### Density, formation energy and volume per atom of crystals of space group Pmm2 that contain nitrogen

Given below are density, formation energy and volume per atom of 14 crystals of space group Pmm2 that contain nitrogen, as calculated with PBE using VASP 6.6.1.

```
crystal     density (g/cm³)  formation energy (eV/atom)  volume per atom (Å³)
HfTi2Ta3N6           11.779                       -1.32                10.586
TaNb3C2N2             9.698                       -0.85                10.952
NbMoN2                8.537                       -0.77                10.546
Zr2HfTiN4             8.422                       -1.66                11.456
NbVN2                 7.257                       -1.12                 9.832
TiMoN2                7.212                       -1.08                 9.891
YSc3In2N6             5.902                       -1.09                12.602
YSc3Ga2N6             5.330                       -1.15                11.611
YInB2N4               5.121                       -0.25                11.404
LaSc6AlN8             4.681                       -1.60                12.143
Y2Sc3Al3N8            4.617                       -1.40                11.368
YSc3Al2N6             4.473                       -1.49                11.192
Y2ScAlN4              4.366                       -1.43                14.537
AlGaPN                3.792                       -0.48                15.513
```

A higher density mostly goes with a smaller volume per atom here. The trend is not followed by YSc3In2N6 and YSc3Al2N6. The density of YSc3In2N6 is higher (5.902 g/cm³, against 4.473 g/cm³ for YSc3Al2N6), while the volume per atom of YSc3In2N6, at 12.602 Å³, is larger than the 11.192 Å³ of YSc3Al2N6. Although more volume per atom is taken up in YSc3In2N6 than in YSc3Al2N6, YSc3In2N6 is the denser. The reason is the mean atomic mass: 45 u against 30 u. Density being mass over volume per atom, the heavier atoms outweigh the extra volume. Calculated volumes at the PBE level usually exceed measured ones slightly. The densities are therefore slightly underestimated.